Zinc-doped crystals and their calculated change in volume per atom and substitution energy

The change in volume per atom and substitution energy of 14 zinc-doped crystals, calculated at the LDA level with VASP 6.6.1, are listed in the table.

| crystal | crystal structure | defect | change in volume (%) | substitution energy (eV) |
|---|---|---|---|---|
| SiO2 | P4_2/mnm | Zn-doped, cell of 24 atoms | 3.725 | 8.055 |
| Al2O3 | R-3 | Zn-doped, cell of 40 atoms | 1.448 | 6.508 |
| GaAlN2 | P3m1 | Zn-doped, cell of 36 atoms | 0.210 | 2.639 |
| GaInO3 | P6_3/mmc | Zn-doped, cell of 30 atoms | -1.526 | 2.624 |
| TiAlRu2 | Heusler | Zn-doped, cell of 32 atoms | -0.077 | 1.734 |
| LiHg3 | P6_3/mmc | Zn-doped, cell of 24 atoms | 0.723 | 1.458 |
| Al2AsP | P3m1 | Zn-doped, cell of 36 atoms | -0.320 | 1.222 |
| GaInN2 | P3m1 | Zn-doped, cell of 36 atoms | -1.849 | 0.883 |
| GaIn2AsP2 | P3m1 | Zn-doped, cell of 24 atoms | -0.308 | 0.767 |
| GaIn5P6 | Pm | Zn-doped, cell of 24 atoms | -2.291 | 0.518 |
| TiAl2 | I4_1/amd | Zn-doped, cell of 24 atoms | -0.509 | 0.272 |
| AlInAsP | R3m | Zn-doped, cell of 28 atoms | -2.109 | 0.210 |
| AgI | rock salt | Zn-doped, cell of 32 atoms | -0.632 | 0.020 |
| CdTe | zinc blende | Zn-doped, cell of 32 atoms | -1.240 | -0.012 |

Crystals with a higher substitution energy tend to show a larger change in volume per atom as well. This tendency is not followed by Zn-doped GaInO3 and Zn-doped GaIn2AsP2. Although the substitution energy of Zn-doped GaInO3 is higher (2.624 eV against 0.767 eV), its change in volume per atom of -1.526 % is smaller than the -0.308 % of Zn-doped GaIn2AsP2.

Among the crystals listed, Zn-doped SiO2 exhibits the largest change in volume per atom, at 3.725 %, while Zn-doped GaIn5P6 exhibits the smallest, at -2.291 %. A mean change in volume per atom of -1.617 % is found for the 5 crystals that contain indium, and of 0.370 % for the others.

The defect energies are calculated for neutral defects, with atoms exchanged with the pure elements.